### Crystals that contain titanium and their calculated bulk modulus, formation energy and transverse speed of sound

The table lists the bulk modulus, formation energy and transverse speed of sound of 14 crystals that contain titanium, as calculated with MACE-MPA-0 in MACE 0.3.16.

| crystal | bulk modulus (GPa) | formation energy (eV/atom) | transverse speed of sound (km/s) |
|---|---|---|---|
| Ti3Nb2Ru5 (P2/m) | 215.0 | -0.5376 | 2.7 |
| TiAl3N4 (Pm) | 165.6 | -1.3951 | 4.9 |
| Ti2CuAg (P4mm) | 108.6 | -0.0727 | 2.4 |
| TiPtSiGe (Pmn2_1) | 135.3 | -0.5643 | 2.4 |
| Ba2TiSnO6 (Fm-3m) | 143.8 | -2.7761 | 3.8 |
| Hf3TiNi4Si4 (P-43m) | 157.8 | -0.7559 | 3.0 |
| SrTiO2 (R3m) | 80.2 | -2.4373 | 2.7 |
| ZrHfTi2N4 (P4mm) | 260.2 | -1.7422 | 4.1 |
| BaSrHfTiO6 (F-43m) | 165.8 | -3.3832 | 3.8 |
| TiAl3Ru4 (Im-3m) | 188.8 | -0.7077 | 3.8 |
| Mg2TiGeS6 (R3) | 61.7 | -0.9260 | 2.5 |
| TiAlCN (R3m) | 222.4 | -0.8293 | 5.1 |
| Ti2Mo2Si5Ge3 (Amm2) | 157.4 | -0.3711 | 4.4 |
| Ti4AlN5 (C2/m) | 247.7 | -1.6170 | 5.5 |

The 4 crystals that contain nitrogen have a mean transverse speed of sound of 4.9 km/s, while the others have a mean of 3.1 km/s. The bulk modulus broadly follows the transverse speed of sound: where the transverse speed of sound is higher, the bulk modulus is mostly higher too. One exception concerns Ti2Mo2Si5Ge3 and Ti3Nb2Ru5. The transverse speed of sound is higher for Ti2Mo2Si5Ge3 (4.4 km/s) than for Ti3Nb2Ru5 (2.7 km/s), while the bulk modulus of Ti2Mo2Si5Ge3, at 157.4 GPa, is lower than that of Ti3Nb2Ru5, at 215.0 GPa.